## Calculated band gap, formation energy and density of states near the Fermi level of crystals of space group C2/c

The table below lists the band gap, formation energy and density of states near the Fermi level of 6 crystals of space group C2/c, as calculated with r2SCAN in VASP.

| crystal | band gap (eV) | formation energy (eV/atom) | DOS within 0.2 eV of the Fermi level (states/eV per atom) |
|---|---|---|---|
| ScBiS2 | 0.00 | -1.43 | 0.1 |
| AuO | 0.00 | -0.14 | 0.2 |
| BaN2 | 0.00 | -0.71 | 0.5 |
| ScPS2 | 0.00 | -0.98 | 0.4 |
| ScSbS2 | 0.00 | -1.34 | 0.1 |
| ScAsS2 | 0.00 | -1.12 | 0.2 |

Among the crystals listed, AuO has the highest formation energy, at -0.14 eV/atom, and ScBiS2 the lowest, at -1.43 eV/atom. For most pairs of crystals in the table, the one with the higher formation energy also has the higher density of states near the Fermi level. The tendency does not hold for AuO and ScPS2. With a formation energy of -0.14 eV/atom, AuO exceeds ScPS2 (-0.98 eV/atom) in this respect, but its density of states near the Fermi level of 0.2 states/eV per atom is lower than that of ScPS2, which is 0.4 states/eV per atom.